Volume per atom, density and formation energy for crystals of space group Fd-3m

The table lists the volume per atom, density and formation energy of 14 crystals of space group Fd-3m, calculated with MACE-MPA-0 in MACE.

| crystal | volume per atom (Å³) | density (g/cm³) | formation energy (eV/atom) |
|---|---|---|---|
| Ga3Te4 | 29.268 | 5.832 | -0.23 |
| PbSnS2 | 26.183 | 6.184 | -0.47 |
| KRu2S6 | 22.248 | 3.596 | -0.19 |
| AuPd | 16.660 | 15.119 | -0.06 |
| Ni3S4 | 15.175 | 4.757 | -0.38 |
| CsOs2O6 | 15.125 | 7.434 | -1.38 |
| Nd2Zr2O7 | 14.287 | 6.159 | -3.57 |
| Nb2Cd2O7 | 13.443 | 5.869 | -2.19 |
| Ca2Ta2O7 | 13.369 | 6.256 | -3.21 |
| Ti2C | 13.289 | 4.488 | -0.68 |
| Y2Ti2O7 | 12.011 | 4.846 | -3.48 |
| In2Ge2O7 | 10.925 | 6.728 | -1.77 |
| MgZnO2 | 9.894 | 5.106 | -2.13 |
| Lu2Si2O7 | 9.892 | 7.906 | -3.31 |

Ga3Te4 has the largest volume per atom, at 29.268 Å³. Lu2Si2O7 has the smallest, at 9.892 Å³. Crystals with a higher formation energy mostly have a larger volume per atom as well.

An exception appears with In2Ge2O7, whose formation energy of -1.77 eV/atom exceeds that of Nd2Zr2O7 (-3.57 eV/atom). Its volume per atom, 10.925 Å³, is nevertheless smaller than that of Nd2Zr2O7, 14.287 Å³. Averaged over the 8 crystals that contain oxygen, the volume per atom is 12.368 Å³. For the rest it is 20.471 Å³.